For 10 single layers, we calculated the ionisation energy, electron affinity and minimum direct gap with PBE+rVV10L, running VASP 6.6.1. Here is what came out. The crystal structures were relaxed beforehand with PBE+D3(BJ).

| crystal | ionisation energy (eV) | electron affinity (eV) | minimum direct gap (eV) |
|---|---|---|---|
| SnO2 | 8.38 | 5.788 | 3.146 |
| SbBrO | 6.73 | 4.991 | 2.726 |
| ZrS2 | 6.39 | 5.318 | 1.676 |
| ZrCl2 | 4.00 | 3.041 | 1.637 |
| PtSe2 | 5.68 | 4.361 | 1.537 |
| Bi2TeSe2 | 5.92 | 4.759 | 1.298 |
| Bi2Se3 | 5.95 | 5.032 | 1.291 |
| As2Se3 | 5.16 | 4.407 | 0.911 |
| Sb2Se3 | 5.19 | 4.405 | 0.833 |
| AsP | 4.57 | 3.965 | 0.725 |

As a rough rule here, the higher the ionisation energy, the larger the minimum direct gap. Compare Bi2Se3 with ZrCl2. The ionisation energy is higher for Bi2Se3 (5.95 eV against 4.00 eV), but the minimum direct gap of Bi2Se3 is smaller (1.291 eV against 1.637 eV).